For 12 crystals that contain germanium, the band gaps given here were obtained from GLLB-SC calculations carried out with GPAW. Before these calculations, all structures were relaxed with r2SCAN. The mean atomic mass is fixed by the formula of each crystal and is therefore not a calculated quantity.

```
crystal    structure  mean atomic mass (u)  band gap (eV)
SiGe3O8           P2                  31.2           4.80
Si2GeSnO8         P3                  31.3           6.67
Zr2SiGeO8       P2/m                  34.3           3.84
SiGe5N8        F-43m                  35.9           3.79
HfTi2GeO8         P2                  39.6           5.03
HfTiGe2O8       C2/m                  41.6           3.52
GeS2           I-42d                  45.6           4.22
ZnGeP2         I-42d                  50.0           1.99
Ba2ZrGeO6      Fm-3m                  53.5           6.35
Ge5Te4S           Cm                  90.6           0.86
Ge2Bi2Se5         Cm                 106.5           0.88
GeSnTe2        Fd-3m                 111.6           0.47
```

Among the entries, Si2GeSnO8 has the largest band gap at 6.67 eV, while GeSnTe2 has the smallest, at 0.47 eV. The mean atomic mass and the band gap tend to move in opposite directions: where the mean atomic mass is higher, the band gap is mostly smaller.

The tendency does not hold for every pair. Ba2ZrGeO6 has the higher mean atomic mass (53.5 u against 35.9 u for SiGe5N8), yet its band gap of 6.35 eV is larger than that of SiGe5N8, at 3.79 eV. A mean band gap of 5.04 eV is found for the 6 crystals that contain oxygen, against 2.04 eV for all other entries.